This memo reports Debye temperature and shear modulus for 18 crystals of four elements. All values come from PBE calculations in VASP.

```
crystal              elastic Debye temperature (K)  shear modulus (GPa)
HfTaNb2C4 (Cmmm)                             639.3                  206
HfAl2SnO6 (P4/mmm)                           613.9                  118
Sc2SiGeO7 (Cm)                               578.8                   60
SrTi2PbO6 (Fm-3m)                            556.4                   99
SiGe3N4O2 (P1)                               536.2                   62
Ba2SrHf3O9 (P4/mmm)                          482.1                  101
ScInGe2O7 (C2)                               458.0                   50
Ga2InCuO4 (P-6m2)                            448.0                   62
Ba2Hf2S3O3 (Fmmm)                            385.5                   65
Al2In2As3P (Pmm2)                            310.0                   33
TaNbAg2O6 (R3)                               309.7                   36
AlIn3As3P (Pm)                               275.1                   30
Cs2Al2S3O (R-3m)                             268.3                   19
Zn4CdTe2S3 (R3m)                             249.1                   23
ZnGaInTe4 (I-4)                              177.1                   16
Mg2HgTe2Se (I-4m2)                           173.7                   14
K4AgAuSb2 (C2/m)                             144.7                    8
Na2LiSbI6 (P4/m)                             102.9                    4
```

In general, where the Debye temperature is higher, the shear modulus is higher too. The trend fails for Sc2SiGeO7 against Ba2SrHf3O9: Sc2SiGeO7 leads in Debye temperature (578.8 K against 482.1 K), but its shear modulus is lower (60 GPa against 101 GPa). Ba2Hf2S3O3 and ScInGe2O7 form another counterexample. ScInGe2O7 carries the higher Debye temperature of the two, 458.0 K to 385.5 K, yet ScInGe2O7 ends up with a lower shear modulus, 50 GPa versus 65 GPa.